The elastic constant C44 and density reported here for 12 crystals of space group P-3m1 are calculated values. They were obtained with the unnamed code, using PBEsol. The column for the mean atomic mass contains no calculated results, since this quantity is determined by the formula.

```
crystal  C44 (GPa)  density (g/cm³)  mean atomic mass (u)
K2PdC2           6              3.0                  41.7
In2CuAg         34              8.3                 100.3
Ca2PbF6         40              5.1                  44.6
Ge3C            46              5.5                  57.5
La3Sb2S         56              6.3                 115.4
LaGa2N3         56              7.4                  53.4
Y3Sb2S          66              5.8                  90.4
Sc3Sb2S         68              5.2                  68.4
Nb4W5          112             14.5                 143.4
LaSc2N3        116              5.7                  45.1
Ta2NbP3        148              9.6                  91.3
SiC5           267              3.4                  14.7
```

When the crystals are compared by elastic constant C44, no consistent trend in the density is observed. Along the series Sc3Sb2S 68 GPa, Y3Sb2S 66 GPa, La3Sb2S 56 GPa, in which one element is replaced by the one below it in the same group, the elastic constant C44 decreases at each step. The elastic constant C44 is highest for SiC5 (267 GPa) and lowest for K2PdC2 (6 GPa).